# Degree of spin polarisation near the Fermi level and density of states near the Fermi level of crystals of space group I4/m that contain oxygen

We calculate the degree of spin polarisation near the Fermi level and density of states near the Fermi level of 6 crystals of space group I4/m that contain oxygen with PBE, using CP2K, and collect the results below. These calculations use structures previously relaxed with PBEsol.

| crystal | degree of spin polarisation (%) | DOS within 0.2 eV of the Fermi level (states/eV per atom) |
|---|---|---|
| Sr2ZrRuO6 | 98.61 | 0.25 |
| Sr2HfRuO6 | 98.96 | 0.27 |
| HfRuPb2O6 | 95.66 | 0.29 |
| Sr2NbRuO6 | 82.30 | 0.32 |
| La2ScRuO6 | 96.66 | 0.41 |
| RuSnPb2O6 | 92.17 | 0.43 |

The degree of spin polarisation near the Fermi level ranges from 82.30 % for Sr2NbRuO6 up to 98.96 % for Sr2HfRuO6. Crystals with a higher density of states near the Fermi level mostly have a lower degree of spin polarisation near the Fermi level. The trend fails for Sr2HfRuO6 against Sr2ZrRuO6: Sr2HfRuO6 leads in density of states near the Fermi level (0.27 states/eV per atom against 0.25 states/eV per atom), but its degree of spin polarisation near the Fermi level is higher (98.96 % against 98.61 %).